## Table of outward shift of the neighbours and defect formation energy for molybdenum vacancies

MACE-MPA-0 calculations in MACE give the outward shift of the neighbours and defect formation energy shown below for 14 molybdenum vacancies.

| crystal | crystal structure | defect | mean outward shift of neighbours (Å) | defect formation energy (eV) |
|---|---|---|---|---|
| WMo3C4 | Pmm2 | Mo vacancy (site 1 of 2), cell of 31 atoms | 0.055 | 4.447 |
| TaWMo2 | Heusler | Mo vacancy, cell of 31 atoms | −0.015 | 3.547 |
| TiTaMo2Si8 | C222 | Mo vacancy, cell of 23 atoms | −0.044 | 3.176 |
| MoSi4C5 | P3m1 | Mo vacancy, cell of 39 atoms | 0.135 | 3.169 |
| Mo3Si5Ge | Fmm2 | Mo vacancy (next to 1 Ge and 9 Si), cell of 26 atoms | 0.001 | 3.119 |
| NbMo | Cmmm | Mo vacancy, −1.5% biaxial strain in the (100) plane, cell of 31 atoms | −0.015 | 2.849 |
| MoSiGe | I4mm | Mo vacancy, cell of 26 atoms | 0.008 | 2.444 |
| Ti2Mo2CN | I-4m2 | Mo vacancy, cell of 29 atoms | 0.000 | 2.400 |
| Nb2Mo2CN3 | P3m1 | Mo vacancy (next to 6 N), cell of 31 atoms | 0.061 | 2.053 |
| MoSiN2 | P3m1 | Mo vacancy, cell of 35 atoms | 0.067 | 1.710 |
| TiMoN2 | P6_3/mmc | Mo vacancy, cell of 31 atoms | 0.047 | 1.655 |
| Al5CuWMo | P4/mmm | Mo vacancy, cell of 31 atoms | −0.002 | 1.314 |
| NbMoB4 | P6/mmm | Mo vacancy, cell of 23 atoms | −0.041 | 0.958 |
| CrMo2N3 | P-6m2 | Mo vacancy, cell of 23 atoms | 0.030 | 0.930 |

The outward shift of the neighbours spans from −0.044 Å for the Mo vacancy in TiTaMo2Si8 to 0.135 Å for the Mo vacancy in MoSi4C5. In this set, the defect formation energy does not follow the outward shift of the neighbours in any clear way. For the 4 entries that contain carbon, the mean outward shift of the neighbours comes to 0.063 Å, compared with 0.004 Å for the rest. All defects are neutral. Their energies refer to atoms exchanged with the pure elements.